Calculations with LDA, run in VASP 6.6.1, supply the band gaps of the 10 crystals of four elements in the table. The crystal structures rest on a relaxation with r2SCAN, carried out before the present calculations. The calculations play no part in the mean atomic mass, which the formula already gives.

```
crystal	structure	band gap (eV)	mean atomic mass (u)
CdHgTeSe	P3m1	0.000	129.9
AlGa2Sb2As	P3m1	0.000	80.8
Ti2NiIrSi2	Pmn2_1	0.000	67.1
Y2ScAg3O6	C2/m	2.324	53.5
BaZr2SnO6	I-42m	2.654	53.4
SrGaSiH	P3m1	0.330	46.6
Na2TaNbO6	R-3	2.254	41.6
Co3NiRuSi10	Cm	0.000	41.2
Ca2ZrTiO6	P4/mmm	2.306	31.5
Ti2CoNiO6	R3	0.000	30.9
```

Of the crystals in the table, 5 contain oxygen. Their mean band gap is 1.908 eV, against 0.066 eV for the remainder. We find no clear connection between the band gap and the mean atomic mass among these crystals.